Crystals of space group R3m, computed formation energy, longitudinal speed of sound and elastic constant C12

This table holds formation energy, longitudinal speed of sound and elastic constant C12 for 13 crystals of space group R3m, all calculated in MACE at the MACE-MPA-0 level.

| crystal | formation energy (eV/atom) | longitudinal speed of sound (km/s) | C12 (GPa) |
|---|---|---|---|
| Rb4ZnAsP | -0.39 | 2.7 | 9.89 |
| EuTlSeS | -1.20 | 2.7 | 22.56 |
| SiSn2Pb7 | 0.29 | 2.3 | 25.48 |
| Mg2Zn2Te3Se | -0.72 | 3.8 | 30.54 |
| LaLuBiSb | -1.03 | 3.3 | 30.76 |
| InCdSbS | -0.34 | 3.6 | 32.25 |
| MgZnSe2 | -0.98 | 4.4 | 37.37 |
| Ga3In2P5 | -0.32 | 5.3 | 47.67 |
| EuGdO2 | -2.94 | 4.1 | 52.96 |
| ZnRuAs2 | 0.09 | 3.5 | 53.01 |
| NbCrSiC | -0.28 | 6.5 | 117.41 |
| ZrHfCO | -1.86 | 6.0 | 149.44 |
| TiTa2Co9 | -0.23 | 5.7 | 172.15 |

In most pairs of crystals, the one with the higher elastic constant C12 also has the higher longitudinal speed of sound. The tendency does not hold for ZnRuAs2 and MgZnSe2. Despite a higher elastic constant C12 (53.01 GPa against 37.37 GPa), ZnRuAs2 has a lower longitudinal speed of sound, 3.5 km/s against 4.4 km/s. The highest elastic constant C12 in the table belongs to TiTa2Co9 (172.15 GPa), the lowest to Rb4ZnAsP (9.89 GPa).